**Crystals that contain niobium: mean nearest-neighbour distance and net spin moment per atom**

Ran 7 crystals that contain niobium in VASP with PBE. The table lists the resulting mean nearest-neighbour distance and net spin moment per atom.

```
crystal   structure  mean nearest-neighbour distance (Å)  net moment per atom (μB)
NbVCrN3       P-62m                                 1.95                       0.2
TaNbV2O8       C2/m                                 2.00                       0.3
NbCr3N4      P4/mmm                                 2.07                       1.0
TiNbO4         R-3m                                 2.12                       0.2
TiNbCN         P3m1                                 2.21                       0.1
TaNb3Co8        R3m                                 2.50                       0.1
Nb4FeSi      P4/mcc                                 2.57                       0.0
```

Trend: larger net spin moment per atom, smaller mean nearest-neighbour distance. It holds for most rows, not all. Compare NbCr3N4 and NbVCrN3. NbCr3N4 has the larger net spin moment per atom, 1.0 μB against 0.2 μB. But its mean nearest-neighbour distance is larger, 2.07 Å against 1.95 Å. The 3 crystals that contain nitrogen average 0.4 μB in net spin moment per atom. The others average 0.1 μB.